## Computed lattice parameter a and density for crystals of the CsCl type

For 9 crystals of the CsCl type, the lattice parameter a and density were calculated with PBEsol+D3 in GPAW 26.7.0. The values are collected in the following table.

| crystal | a (Å) | density (g/cm³) |
|---|---|---|
| TaRu | 3.1193 | 15.43 |
| AlIr | 2.9662 | 13.95 |
| AlAu | 3.1563 | 11.83 |
| NbRu | 3.1123 | 10.69 |
| MnRh | 2.9723 | 9.98 |
| AlRh | 2.9558 | 8.35 |
| AlRu | 2.9558 | 8.23 |
| AlNi | 2.8417 | 6.20 |
| AlCu | 2.9319 | 5.96 |

A crystal with a larger lattice parameter a usually also has a higher density, with some exceptions. One counterexample is NbRu, whose lattice parameter a of 3.1123 Å is larger than that of AlIr (2.9662 Å). Its density of 10.69 g/cm³ is nevertheless lower than the 13.95 g/cm³ found for AlIr. The density of AlIr is 13.95 g/cm³ and that of AlRh is 8.35 g/cm³, a clear difference, even though their lattice parameter a is nearly equal at 2.9662 Å and 2.9558 Å. Of the crystals in the table, 6 contain aluminium. Their mean density is 9.09 g/cm³, against 12.03 g/cm³ for the others. With 15.43 g/cm³, the density of TaRu is the highest in the table. That of AlCu, 5.96 g/cm³, is the lowest.